### Crystals of space group R3m, computed effective electron mass and Grüneisen parameter

Calculations with PBEsol in VASP were carried out for 17 crystals of space group R3m. The table gives the resulting effective electron mass and Grüneisen parameter.

```
crystal    electron mass (mₑ)  Grüneisen parameter at 300 K
SnPbSeS                  0.39                         2.239
K4ZnAsP                  0.25                         1.191
Zn2TeSe                  0.08                         0.897
ZnCdTe2                  0.07                         0.763
YScN2                    0.90                         0.745
GaInP2                   0.08                         0.708
ZnCdSeS                  0.10                         0.688
GaAlAs2                  0.06                         0.683
AlGa3P4                  0.33                         0.666
MgZnSe2                  0.13                         0.644
MgZnTe2                  0.11                         0.642
AlInAs2                  0.04                         0.617
Al3GaAs3P                0.33                         0.602
ZnHgS2                   0.06                         0.595
InAlSb2                  0.03                         0.580
Al3InP4                  0.33                         0.510
MgCdTe2                  0.11                         0.472
```

The effective electron mass and the Grüneisen parameter do not appear to be related in any clear way here. The Grüneisen parameter ranges from 0.472 for MgCdTe2 to 2.239 for SnPbSeS.